The table lists the lattice parameter a and maximum zone-centre phonon frequency without LO shift of 17 crystals with the half-Heusler structure, which we calculate with LDA in SIESTA 5.4.2.

```
crystal   a (Å)  max. phonon at Γ, no LO shift (cm⁻¹)
NaAlGe   6.2424                                 279.2
LiHgN    5.3436                                 330.0
LiAlGe   5.9181                                 358.7
InIrP    6.0232                                 191.6
ZrIrSb   6.2654                                 209.1
LiGaAu   5.9566                                 353.4
LiZnN    4.8053                                 521.4
InTlPt   6.4291                                 134.3
AlInPt   6.1325                                 228.0
VIrSi    5.6659                                 325.4
TaNiSi   5.5687                                 323.2
LiCdN    5.2508                                 365.0
HfIrSb   6.2335                                 188.2
VFeSb    5.6965                                 295.4
NbCoSb   5.8822                                 237.7
AlCuPt   5.6510                                 281.9
TaFeSb   5.8531                                 286.2
```

Where the maximum zone-centre phonon frequency without LO shift is higher, the lattice parameter a is usually smaller. An exception is LiGaAu, whose maximum zone-centre phonon frequency without LO shift of 353.4 cm⁻¹ is higher than that of AlCuPt (281.9 cm⁻¹), while its lattice parameter a, 5.9566 Å, is larger than that of AlCuPt, 5.6510 Å. The maximum zone-centre phonon frequency without LO shift drops at every step of the series LiZnN 521.4 cm⁻¹, LiCdN 365.0 cm⁻¹, LiHgN 330.0 cm⁻¹.